This table collects 13 crystals that contain aluminium. Their density and volume per atom were calculated with the unnamed plane-wave code at the PBEsol level. Unlike the other columns, the mean atomic mass is worked out from the formula alone. Calculations of this kind do not show whether all of these crystals can actually be made, and some of them exist only on paper.

| crystal | density (g/cm³) | mean atomic mass (u) | volume per atom (Å³) |
|---|---|---|---|
| LaAl2BO6 (R32) | 5.00 | 30 | 9.953 |
| Al11InO17 (P6_3/mmc) | 3.64 | 24 | 10.757 |
| TiAlCN (P3m1) | 3.83 | 25 | 10.931 |
| HfTaAl3C4 (P-6m2) | 7.97 | 54 | 11.303 |
| NbAl5Ni4 (P4/mmm) | 6.08 | 46 | 12.624 |
| TiAlCoRu (F-43m) | 7.62 | 59 | 12.791 |
| AlAu4 (R-3m) | 16.19 | 163 | 16.717 |
| Al4SbAs2P (Cmmm) | 4.56 | 51 | 18.697 |
| LiMn4AlSe8 (F-43m) | 5.21 | 63 | 20.176 |
| Mg4AlIn3 (R-3m) | 4.41 | 59 | 22.068 |
| Al5InAs6 (Pmm2) | 4.10 | 58 | 23.622 |
| Al6Ag2AsP3Te4 (Fmm2) | 4.36 | 66 | 25.132 |
| ScAlIn4As6 (P3m1) | 4.99 | 82 | 27.195 |

The largest volume per atom in this set belongs to ScAlIn4As6 (27.195 Å³). The smallest belongs to LaAl2BO6 (9.953 Å³). Crystals with a larger volume per atom tend to have a higher mean atomic mass as well, though not in every case.

The trend does not hold for Al5InAs6 and AlAu4. Al5InAs6 has a larger volume per atom than AlAu4 (23.622 Å³ and 16.717 Å³). Its mean atomic mass of 58 u is still lower than the 163 u of AlAu4. The mean volume per atom is 23.662 Å³ for the 4 crystals that contain arsenic and 14.147 Å³ for all the others.